The table lists the band gap and electron affinity of 13 films that contain oxygen, as calculated with HSE06 in Quantum ESPRESSO. The structures entering these calculations were taken from an earlier relaxation with r2SCAN.

```
crystal        crystal structure    film  band gap (eV)  electron affinity (eV)
BaO(001)               rock salt   8.4 Å          2.938                     0.9
ZrTiO4(001)                 P2_1  10.2 Å          3.600                     1.2
LiScO2(001)             P4_12_12   6.6 Å          4.511                     1.4
La2O3(0001)                P-3m1   6.2 Å          5.074                     1.4
CaSO4(001)                  Cmcm   3.5 Å          6.431                     1.6
Al2O3(11-20)                 R3m   6.0 Å          5.761                     2.0
SrZrO2(11-20)                R3m   5.5 Å          0.298                     2.4
Sr2PdO3(010)                Immm   7.9 Å          1.533                     2.7
TiSiO4(010)               Pmc2_1  15.3 Å          4.717                     2.9
TiO2(001)                 rutile   7.4 Å          3.121                     3.5
CaMoO4(001)               I4_1/a   8.5 Å          4.830                     3.7
LaVO4(110)              I4_1/amd   7.9 Å          4.370                     3.8
SiO2(001)                 rutile   4.0 Å          3.892                     4.2
```

Within this table, the band gap and the electron affinity appear to be unrelated. The electron affinity ranges from 0.9 eV for BaO(001) to 4.2 eV for SiO2(001).